## Single layers: calculated band gap and mean nearest-neighbour distance

The table below lists the band gap and mean nearest-neighbour distance of 13 single layers, which I calculated with r2SCAN in GPAW.

```
crystal	band gap (eV)	mean nearest-neighbour distance (Å)
HfSn2Te4Se2	0.0	2.80
ZrHfTe2S2	0.0	2.66
SnBi2Te4	1.0	3.10
ReMoS4	0.0	2.38
Pt2Te2SeS	1.1	2.54
InAuTe2	0.0	2.74
TaMoTeSe3	0.0	2.58
Pb8SeS7	2.0	2.67
Re2Se3S	0.0	2.44
InBiPI	0.0	2.89
ZrTe2	0.0	2.91
SiSn2Te4Se2	0.0	2.70
In4Te3S	1.6	2.72
```

SnBi2Te4 has the largest mean nearest-neighbour distance in the table, at 3.10 Å, and ReMoS4 the smallest mean nearest-neighbour distance, at 2.38 Å. Within this table, the mean nearest-neighbour distance does not follow the band gap in either direction.